Below are calculated values for 17 crystals of the CsCl type. The table gives the maximum zone-centre phonon frequency without LO shift and volume per atom, computed with PBE in GPAW 26.7.0.

```
crystal  max. phonon at Γ, no LO shift (cm⁻¹)  volume per atom (Å³)
NiSi                                   215.45                 11.46
VMn                                    249.97                 11.92
AlPd                                   224.31                 14.59
HfRu                                   163.38                 17.12
CuHg                                   126.05                 16.94
TiRu                                   219.18                 14.62
TiIr                                   179.40                 15.17
TiPt                                   139.99                 16.06
NiCu                                   257.46                 11.44
CsBr                                    55.34                 42.36
TiOs                                   223.48                 14.79
HfCo                                   172.51                 15.96
MnPd                                   196.34                 15.00
TiRh                                   180.81                 15.10
TaRu                                   138.05                 15.99
ZnAg                                   145.42                 16.04
ZrRu                                   180.80                 17.41
```

The largest volume per atom belongs to CsBr, at 42.36 Å³. The smallest belongs to NiCu, at 11.44 Å³. Crystals with a higher maximum zone-centre phonon frequency without LO shift mostly have a smaller volume per atom. Compare ZrRu with TaRu. The maximum zone-centre phonon frequency without LO shift is 180.80 cm⁻¹ for ZrRu and 138.05 cm⁻¹ for TaRu. The volume per atom is 17.41 Å³ for ZrRu and 15.99 Å³ for TaRu, so it is larger for the crystal with the higher maximum zone-centre phonon frequency without LO shift. Only one element differs along TiRu 14.62 Å³, ZrRu 17.41 Å³, HfRu 17.12 Å³, each time one row further down the group. The volume per atom goes up at some steps and down at others.